**Maximum atomic spin moment and density of states near the Fermi level in a set of point defects in crystals that contain vanadium**

The table lists the maximum atomic spin moment and density of states near the Fermi level of 12 point defects in crystals that contain vanadium, calculated with PBE+D3(BJ) in GPAW 26.7.0.

```
crystal    crystal structure                                            defect  max. spin moment of an atom (μB)  DOS within 0.4 eV of the Fermi level (states/eV per atom)
VWMo2S8                 Imm2         S vacancy (site 2 of 4), cell of 23 atoms                             0.422                                                      0.225
VMoSe2S2               P-6m2                                            25% Cl                             0.639                                                      0.283
VWS4                   P-6m2                  H interstitial, cell of 25 atoms                             0.134                                                      0.284
VMoSe4                 P-6m2                        Cr-doped, cell of 24 atoms                             0.806                                                      0.299
VMoSeS3                 P3m1                                           8.33% P                             0.815                                                      0.319
VW2MoS8                 Pmm2                        Al-doped, cell of 24 atoms                             0.319                                                      0.334
VMoTeS3                 P3m1  Te-on-S antisite (site 3 of 3), cell of 24 atoms                             0.709                                                      0.385
VWTe2S2                P-6m2                        Se-doped, cell of 24 atoms                             0.696                                                      0.408
VWSe4                  P-6m2                        Nb-doped, cell of 24 atoms                             0.840                                                      0.409
VBiP2Br2                  Pm         P vacancy (next to 2 V), cell of 23 atoms                             0.890                                                      0.474
ScVTe2Se2              P-6m2                         P-doped, cell of 24 atoms                             0.726                                                      0.617
TaVSe4                 P-6m2  25% Sb, −0.8% biaxial strain in the (0001) plane                             1.015                                                      0.720
```

As a tendency, the density of states near the Fermi level increases with the maximum atomic spin moment, so crystals with a larger maximum atomic spin moment mostly show a higher density of states near the Fermi level. Compared with Se-doped VWTe2S2, Cr-doped VMoSe4 has a larger maximum atomic spin moment (0.806 μB against 0.696 μB) but a lower density of states near the Fermi level (0.299 states/eV per atom against 0.408 states/eV per atom), which runs against the trend.